### Crystals of the CdI2 type, density of states near the Fermi level and Fermi velocity

This table holds the calculated density of states near the Fermi level and Fermi velocity of 8 crystals of the CdI2 type. The calculations were done in FLEUR MaX-R8.1 at the PBE level. The atomic positions and cell shapes were relaxed with rev-vdW-DF2 first.

| crystal | DOS within 0.2 eV of the Fermi level (states/eV per atom) | mean Fermi velocity (×10⁵ m/s) |
|---|---|---|
| FeI2 | 1.01 | 1.112 |
| FeBr2 | 0.88 | 1.380 |
| FeCl2 | 0.76 | 1.612 |
| FeTe2 | 1.14 | 2.449 |
| TiTe2 | 0.48 | 4.276 |
| PtTe2 | 0.42 | 5.713 |
| NiTe2 | 0.56 | 5.850 |
| PdTe2 | 0.48 | 6.873 |

Of all crystals here, PtTe2 comes out with the lowest density of states near the Fermi level, 0.42 states/eV per atom. At the other end is FeTe2, with 1.14 states/eV per atom. The Fermi velocity and the density of states near the Fermi level tend to move in opposite directions: where the Fermi velocity is higher, the density of states near the Fermi level is usually lower. FeTe2 and FeBr2 go against this tendency. With a Fermi velocity of 2.449 ×10⁵ m/s, FeTe2 is above FeBr2 (1.380 ×10⁵ m/s), while the density of states near the Fermi level of FeTe2, 1.14 states/eV per atom, is higher than that of FeBr2, 0.88 states/eV per atom. Each step down the group in NiTe2 0.56 states/eV per atom, PdTe2 0.48 states/eV per atom, PtTe2 0.42 states/eV per atom gives a smaller value of the density of states near the Fermi level. Splitting the table helps here: the 4 crystals that contain iron have an average density of states near the Fermi level of 0.95 states/eV per atom, the other crystals one of 0.48 states/eV per atom.